Calculated defect formation energy, maximum shift of a host atom and outward shift of the neighbours of point defects in crystals that contain magnesium

Here are 14 point defects in crystals that contain magnesium with their defect formation energy, maximum shift of a host atom and outward shift of the neighbours, all calculated with LDA in VASP 6.6.1.

```
crystal	crystal structure	defect	defect formation energy (eV)	max. shift of a host atom (Å)	mean outward shift of neighbours (Å)
MgHgSe2	Cm	Hg vacancy, +2% biaxial strain in the (10-10) plane, cell of 35 atoms	2.5	0.3	-0.235
Mg17Al6Tl6	C2	Mg vacancy (site 7 of 9), cell of 28 atoms	0.2	2.5	-0.194
Mg4Te3Se	P3m1	Mg vacancy (site 3 of 4), −1% biaxial strain in the (0001) plane, cell of 31 atoms	4.7	0.5	-0.108
Mg2Sn	P-62m	Mg vacancy (next to 6 Mg and 6 Sn), cell of 35 atoms	0.3	0.1	-0.041
LiMg2Ga	Heusler	Li-on-Ga antisite, cell of 32 atoms	0.6	0.0	-0.024
Mg2SiGeO6	R3	O vacancy (site 2 of 2), cell of 39 atoms	5.7	0.4	-0.015
Mg4CdCuO6	P2/m	O vacancy (site 1 of 4), cell of 23 atoms	3.9	0.2	0.025
Sr2MgWO6	I4/m	Mg vacancy, cell of 39 atoms	10.0	0.1	0.053
Mg2ZnO3	P2/m	Mg vacancy (site 1 of 3), cell of 23 atoms	8.3	0.1	0.107
Mg3ZnO4	R-3m	Mg vacancy (site 1 of 2), cell of 31 atoms	8.8	0.1	0.109
Mg7ZnO8	Cmmm	Mg vacancy (site 3 of 3), cell of 31 atoms	8.1	0.2	0.141
MgSiO3	Pnma	Si vacancy, cell of 39 atoms	14.7	0.3	0.153
MgZn3O4	P3m1	Mg vacancy, cell of 31 atoms	8.7	0.2	0.179
MgZnO2	P-4m2	Mg vacancy, cell of 31 atoms	8.9	0.2	0.192
```

The defect formation energy and the outward shift of the neighbours mostly go together. A higher defect formation energy usually comes with a larger outward shift of the neighbours. The Mg vacancy in Sr2MgWO6 and the Mg vacancy in Mg7ZnO8 go against this: the Mg vacancy in Sr2MgWO6 has the higher defect formation energy (10.0 eV against 8.1 eV), yet its outward shift of the neighbours is smaller, 0.053 Å against 0.141 Å.

The Si vacancy in MgSiO3 has the highest defect formation energy in the table, 14.7 eV, and the Mg vacancy in Mg17Al6Tl6 the lowest, 0.2 eV. Averaged over the crystals that contain oxygen, 9 in all, the defect formation energy is 8.6 eV. For the rest it is 1.7 eV. These are neutral defects, and the energies count atoms as exchanged with the pure elements.